Calculated minimum optical phonon frequency and maximum zone-centre phonon frequency without LO shift of crystals of two elements

Calculations with r2SCAN in GPAW give the minimum optical phonon frequency and maximum zone-centre phonon frequency without LO shift listed below for 13 crystals of two elements. Unlike the other columns, the mean atomic mass is not calculated but taken from the formula.

| crystal | min. optical phonon at Γ (cm⁻¹) | mean atomic mass (u) | max. phonon at Γ, no LO shift (cm⁻¹) |
|---|---|---|---|
| SiGe3 (C2/m) | 92.34 | 61.5 | 457.92 |
| SiGe (Imm2) | 107.69 | 50.4 | 468.69 |
| NaGa4 (I4/mmm) | 59.63 | 60.4 | 254.74 |
| YAg (Cmcm) | 88.93 | 98.4 | 146.70 |
| SiSn (Imm2) | 71.81 | 73.4 | 433.44 |
| WMo (Cmme) | 103.89 | 139.9 | 254.94 |
| SiGe7 (P3m1) | 54.13 | 67.1 | 395.30 |
| Si5Ge3 (Amm2) | 82.60 | 44.8 | 484.82 |
| ZnPd (P4/mmm) | 174.09 | 85.9 | 204.56 |
| Na3P (P6_3/mmc) | 74.24 | 25.0 | 237.62 |
| LiAg3 (Cu3Au type) | 102.60 | 82.6 | 296.08 |
| TiMo (Cmmm) | 167.28 | 71.9 | 235.75 |
| BaPb3 (Cu3Au type) | -57.87 | 189.7 | 111.38 |

The highest minimum optical phonon frequency in the table belongs to ZnPd, at 174.09 cm⁻¹, and the lowest to BaPb3, at -57.87 cm⁻¹. In this set of crystals, the minimum optical phonon frequency does not follow the mean atomic mass in any recognizable way.

The table reports phonon frequencies, with imaginary frequencies written as negative values. An imaginary frequency signifies that this form of the structure is not stable.